The table below gives calculated values of the outward shift of the neighbours and maximum shift of a host atom for 19 point defects in crystals that contain sodium. All calculations used PET-MAD-S 1.6 as implemented in UPET 0.3.1.

| crystal | crystal structure | defect | mean outward shift of neighbours (Å) | max. shift of a host atom (Å) |
|---|---|---|---|---|
| NaCuAs | P6_3/mmc | Na vacancy, cell of 23 atoms | 0.00 | 0.013 |
| NaMg4Sc | F-43m | Mg-on-Sc antisite, cell of 24 atoms | 0.01 | 0.048 |
| Na2CdPb | F-43m | Pb-on-Cd antisite, cell of 32 atoms | 0.07 | 0.076 |
| NaAu2 | cubic Laves | Na-on-Au antisite, cell of 24 atoms | 0.00 | 0.083 |
| Na2Ag2BrCl3 | Pmm2 | Cl-on-Br antisite, +2.4% biaxial strain in the (001) plane, cell of 32 atoms | −0.07 | 0.092 |
| Na4CaCS | P-6m2 | C-on-S antisite, cell of 28 atoms | −0.07 | 0.116 |
| NaCu2 | cubic Laves | Na vacancy, cell of 47 atoms | −0.03 | 0.126 |
| Na2Cd3S4 | P-43m | Na vacancy (site 2 of 2), cell of 35 atoms | −0.13 | 0.127 |
| NaTlO2 | R-3m | O vacancy, cell of 27 atoms | 0.09 | 0.148 |
| NaBiH6 | R-3 | Bi-on-Na antisite, −1.5% biaxial strain in the (0001) plane, cell of 32 atoms | −0.16 | 0.167 |
| NaAg2 | cubic Laves | Na vacancy, cell of 23 atoms | −0.03 | 0.186 |
| Na2Li4InSb | R-3m | In vacancy, cell of 31 atoms | 0.09 | 0.235 |
| NaScCdHg | P4mm | Sc-on-Cd antisite, cell of 32 atoms | 0.02 | 0.289 |
| Na2Re2AsP | P4mm | Re-on-Na antisite (next to 4 As, 4 Na, 1 P and 4 Re), +3% biaxial strain in the (001) plane, cell of 24 atoms | −0.04 | 0.290 |
| NaAgSe | P4/nmm | Ag vacancy, cell of 23 atoms | 0.04 | 0.334 |
| NaPt3B | P6/mmm | Na vacancy (14-fold site), cell of 29 atoms | −0.04 | 0.362 |
| KNaLi2Te2 | Pmma | Te vacancy (site 1 of 2), cell of 23 atoms | 0.07 | 0.427 |
| Na2CdSn | P6_3/mmc | Na vacancy, cell of 31 atoms | −0.13 | 0.456 |
| NaSn2 | C2/m | Sn vacancy (site 5 of 5), cell of 23 atoms | −0.19 | 0.881 |

In the present data, maximum shift of a host atom and outward shift of the neighbours vary largely independently of each other.